For 13 crystals of three elements, the table gives the elastic constant C13 and mean nearest-neighbour distance. These are calculated values, obtained with PET-OMat-S in UPET 0.3.1.

```json
[
  {"crystal": "In5Sb3As2", "structure": "R3m", "C13 (GPa)": 21.5, "mean nearest-neighbour distance (Å)": 2.77},
  {"crystal": "LaGa5Ir", "structure": "P4/mmm", "C13 (GPa)": 50.7, "mean nearest-neighbour distance (Å)": 2.75},
  {"crystal": "Mg5Te4S", "structure": "R3m", "C13 (GPa)": 23.6, "mean nearest-neighbour distance (Å)": 2.71},
  {"crystal": "AlGa2Sb3", "structure": "I-4m2", "C13 (GPa)": 33.3, "mean nearest-neighbour distance (Å)": 2.69},
  {"crystal": "NiPtSn2", "structure": "P-3m1", "C13 (GPa)": 82.2, "mean nearest-neighbour distance (Å)": 2.65},
  {"crystal": "AlCuRh", "structure": "P3m1", "C13 (GPa)": 91.0, "mean nearest-neighbour distance (Å)": 2.53},
  {"crystal": "Al6CoPt", "structure": "P-6m2", "C13 (GPa)": 55.1, "mean nearest-neighbour distance (Å)": 2.48},
  {"crystal": "NiPdGe", "structure": "P3m1", "C13 (GPa)": 111.1, "mean nearest-neighbour distance (Å)": 2.45},
  {"crystal": "BaPt2B2", "structure": "I4/mmm", "C13 (GPa)": 25.5, "mean nearest-neighbour distance (Å)": 2.44},
  {"crystal": "AlGa2P3", "structure": "P3m1", "C13 (GPa)": 35.7, "mean nearest-neighbour distance (Å)": 2.38},
  {"crystal": "Co3Ru2Si10", "structure": "I4/mmm", "C13 (GPa)": 148.0, "mean nearest-neighbour distance (Å)": 2.36},
  {"crystal": "V2SiC", "structure": "R-3m", "C13 (GPa)": 131.4, "mean nearest-neighbour distance (Å)": 2.17},
  {"crystal": "Sc2AlN3", "structure": "I4/mmm", "C13 (GPa)": 123.0, "mean nearest-neighbour distance (Å)": 2.10}
]
```

Of all the crystals in the table, In5Sb3As2 has the largest mean nearest-neighbour distance, 2.77 Å, and Sc2AlN3 the smallest, 2.10 Å. Crystals with a larger mean nearest-neighbour distance mostly have a lower elastic constant C13.

NiPtSn2 and BaPt2B2 go against the tendency. Although the mean nearest-neighbour distance of NiPtSn2 is larger (2.65 Å versus 2.44 Å), its elastic constant C13 is higher than that of BaPt2B2 (82.2 GPa versus 25.5 GPa). The same kind of exception appears with AlCuRh and AlGa2P3. Here AlCuRh is the one with the larger mean nearest-neighbour distance, 2.53 Å as opposed to 2.38 Å, yet the elastic constant C13 of AlCuRh, 91.0 GPa, is higher than the 35.7 GPa found for AlGa2P3. NiPdGe and BaPt2B2 have nearly the same mean nearest-neighbour distance, 2.45 Å and 2.44 Å, but clearly different elastic constants C13: 111.1 GPa and 25.5 GPa.